This table holds calculated ionisation energy, electron affinity and minimum direct gap for 16 films with (110) faces. The method is SCAN, and the program is VASP 6.6.1. The geometries come from an earlier relaxation with PBE, not from the method used for the values.

| crystal | crystal structure | film | ionisation energy (eV) | electron affinity (eV) | minimum direct gap (eV) |
|---|---|---|---|---|---|
| TiSnO4(110) | I4_1md | 9.5 Å | 8.2 | 5.4 | 2.8 |
| LiBiI4(110) | Imma | 12.5 Å | 6.5 | 4.4 | 2.1 |
| ZnBeSe2(110) | I-42d | 9.7 Å | 6.2 | 3.3 | 3.0 |
| KCl(110) | rock salt | 13.5 Å | 6.1 | 1.1 | 5.1 |
| NaBr(110) | rock salt | 6.4 Å | 6.1 | 2.0 | 4.1 |
| RbKIBr(110) | P4/mmm | 14.1 Å | 6.1 | 1.5 | 4.6 |
| BP(110) | zinc blende | 6.4 Å | 6.0 | 5.1 | 1.8 |
| MgGeP2(110) | I-42d | 4.1 Å | 5.9 | 4.3 | 1.6 |
| CdTe(110) | zinc blende | 11.7 Å | 5.5 | 4.0 | 1.5 |
| HgTe(110) | zinc blende | 9.4 Å | 5.1 | 4.5 | 0.6 |
| KAg3Se2(110) | C2/m | 4.2 Å | 4.9 | 2.5 | 2.5 |
| SiGe(110) | zinc blende | 9.9 Å, H-capped | 4.8 | 3.4 | 1.4 |
| InSb(110) | – | 9 Å, Sb at the surface | 4.7 | 4.0 | 0.7 |
| TiPtSi(110) | half-Heusler | 10.4 Å | 4.4 | 4.2 | 0.2 |
| Sn4PbTe5(110) | I4/mmm | 6.4 Å | 4.1 | 3.5 | 0.6 |
| YN(110) | rock salt | 8.7 Å | 2.7 | 2.5 | 0.3 |

The minimum direct gap ranges from 0.2 eV for TiPtSi(110) up to 5.1 eV for KCl(110). Crystals with a larger minimum direct gap mostly have a higher ionisation energy too. Compare KCl(110) and TiSnO4(110). The minimum direct gap of KCl(110) is larger, 5.1 eV against 2.8 eV, but its ionisation energy is lower: 6.1 eV against 8.2 eV.